This table holds calculated bulk modulus, minimum optical phonon frequency and Debye temperature for 7 crystals that contain germanium. The method is rigid-ion Morse, the program LAMMPS 22 Jul 2025. The mean atomic mass needs no calculation beyond the formula.

\begin{tabular}{lrrrrr}
\hline
crystal & structure & bulk modulus (GPa) & min. optical phonon at Γ (cm⁻¹) & mean atomic mass (u) & elastic Debye temperature (K) \\
\hline
Al4GeO8 & C2/m & 200.9 & 176 & 23.7 & 761.84 \\
Mg2ZrGeO6 & R3 & 162.9 & 198 & 30.8 & 605.45 \\
MgZnGeO4 & I2\_12\_12\_1 & 115.4 & 106 & 32.3 & 412.34 \\
MgZnGe2O6 & Pmc2\_1 & 214.1 & 101 & 33.1 & 719.27 \\
SiGe2SnO8 & Cmmm & 265.0 & 120 & 35.0 & 775.08 \\
MgGeO3 & R32 & 197.2 & 188 & 29.0 & 687.95 \\
Zr2GeO6 & C222 & 86.4 & 21 & 39.0 & 200.82 \\
\hline
\end{tabular}

The bulk modulus is highest for SiGe2SnO8 and lowest for Zr2GeO6, at 265.0 GPa and 86.4 GPa. Crystals with a higher Debye temperature mostly have a higher bulk modulus as well. Exceptions exist. For Al4GeO8, the Debye temperature is 761.84 K and the bulk modulus 200.9 GPa, for MgZnGe2O6 they are 719.27 K and 214.1 GPa, so the Debye temperature of Al4GeO8 is higher while its bulk modulus is lower.

The calculations do not settle whether these crystals can be made, and some of them have never existed outside paper.